This table covers 12 antimony-doped crystals. The density of states near the Fermi level and substitution energy shown for each were computed with PBE, and the runs were done in Quantum ESPRESSO.

```json
[
  {"crystal": "Ba2TaSnO6", "crystal structure": "P4/mmm", "defect": "Sb-doped, cell of 40 atoms", "DOS within 0.4 eV of the Fermi level (states/eV per atom)": 0.08, "substitution energy (eV)": 1.01},
  {"crystal": "CuAsS", "crystal structure": "Pnma", "defect": "Sb-doped, cell of 24 atoms", "DOS within 0.4 eV of the Fermi level (states/eV per atom)": 0.11, "substitution energy (eV)": 0.13},
  {"crystal": "WSi2", "crystal structure": "I4/mmm", "defect": "Sb-doped, cell of 27 atoms", "DOS within 0.4 eV of the Fermi level (states/eV per atom)": 0.17, "substitution energy (eV)": 2.80},
  {"crystal": "CdSnP2", "crystal structure": "R3m", "defect": "Sb-doped, cell of 28 atoms", "DOS within 0.4 eV of the Fermi level (states/eV per atom)": 0.21, "substitution energy (eV)": 0.88},
  {"crystal": "NiSi2", "crystal structure": "fluorite", "defect": "Sb-doped, cell of 24 atoms", "DOS within 0.4 eV of the Fermi level (states/eV per atom)": 0.32, "substitution energy (eV)": 1.73},
  {"crystal": "Sc4Ir7Si6", "crystal structure": "Im-3m", "defect": "Sb-doped, cell of 34 atoms", "DOS within 0.4 eV of the Fermi level (states/eV per atom)": 0.38, "substitution energy (eV)": 1.04},
  {"crystal": "ZnCu5Te2S4", "crystal structure": "P3m1", "defect": "Sb-doped, cell of 36 atoms", "DOS within 0.4 eV of the Fermi level (states/eV per atom)": 0.41, "substitution energy (eV)": 0.23},
  {"crystal": "In", "crystal structure": "fcc", "defect": "Sb-doped, cell of 27 atoms", "DOS within 0.4 eV of the Fermi level (states/eV per atom)": 0.46, "substitution energy (eV)": 0.04},
  {"crystal": "MoSiC2", "crystal structure": "P6_3mc", "defect": "Sb-doped, cell of 32 atoms", "DOS within 0.4 eV of the Fermi level (states/eV per atom)": 0.48, "substitution energy (eV)": 2.92},
  {"crystal": "Nb8N5", "crystal structure": "Cmmm", "defect": "Sb-doped, cell of 26 atoms", "DOS within 0.4 eV of the Fermi level (states/eV per atom)": 0.51, "substitution energy (eV)": 4.50},
  {"crystal": "RhO2", "crystal structure": "P4_2/mnm", "defect": "Sb-doped, cell of 24 atoms", "DOS within 0.4 eV of the Fermi level (states/eV per atom)": 0.52, "substitution energy (eV)": -1.52},
  {"crystal": "Ti4Si3Ge", "crystal structure": "Fmmm", "defect": "Sb-doped, cell of 32 atoms", "DOS within 0.4 eV of the Fermi level (states/eV per atom)": 0.67, "substitution energy (eV)": 0.86}
]
```

In this table there is no clear relation between the substitution energy and the density of states near the Fermi level. Of all the crystals listed, Sb-doped Nb8N5 has the highest substitution energy (4.50 eV) and Sb-doped RhO2 the lowest (-1.52 eV).

The defect energies are for neutral defects, with atoms exchanged with the pure elements.